This table covers 10 crystals that contain cadmium. It shows formation energy, shear modulus and elastic constant C12. Each value is a PBEsol result from VASP 6.6.1.

| crystal | structure | formation energy (eV/atom) | shear modulus (GPa) | C12 (GPa) |
|---|---|---|---|---|
| Ga2CdSiAs4 | I-42m | −0.20 | 37.65 | 50 |
| YInCd2O5 | P6_3/mmc | −1.92 | 33.73 | 116 |
| MgCdO2 | I-42d | −1.85 | 30.34 | 105 |
| SrCd2Si2 | I4/mmm | −0.25 | 28.25 | 32 |
| CaCd2SbP | P3m1 | −0.48 | 26.70 | 40 |
| ZnCdO2 | P3m1 | −1.21 | 24.24 | 92 |
| InCdAsTe | R3m | −0.25 | 19.12 | 33 |
| AlCd2CuTe4 | I-42m | −0.32 | 18.44 | 40 |
| Cd2SeS | R3m | −0.58 | 16.39 | 45 |
| CdSn2Cl6 | P-31m | −1.01 | 9.14 | 36 |

In most cases, the elastic constant C12 is lower when the formation energy is higher. This is a tendency, not a law. One exception is Ga2CdSiAs4 compared with CdSn2Cl6. The formation energy of Ga2CdSiAs4 is higher (−0.20 eV/atom against −1.01 eV/atom). Its elastic constant C12, 50 GPa, is still higher than the 36 GPa of CdSn2Cl6. The highest elastic constant C12 belongs to YInCd2O5 (116 GPa). The lowest elastic constant C12 belongs to SrCd2Si2 (32 GPa).